Table of Fermi velocity and Drude plasma energy for crystals with the rock-salt structure

All 6 crystals with the rock-salt structure in the table were run through FLEUR MaX-R8.1 with PBEsol to obtain their Fermi velocity and Drude plasma energy. Before these calculations, all crystal structures had been relaxed with PBE.

| crystal | mean Fermi velocity (×10⁵ m/s) | Drude plasma energy (eV) |
|---|---|---|
| YS | 8.68 | 6.73 |
| TiGe | 3.49 | 2.33 |
| LaS | 6.80 | 5.69 |
| ZrN | 10.12 | 8.74 |
| HfN | 10.83 | 9.17 |
| TiC | 5.62 | 3.56 |

At the top of the range sits HfN, with a Drude plasma energy of 9.17 eV. TiGe is at the bottom with 2.33 eV. Without a single exception, ranking by Fermi velocity gives the same order as ranking by Drude plasma energy.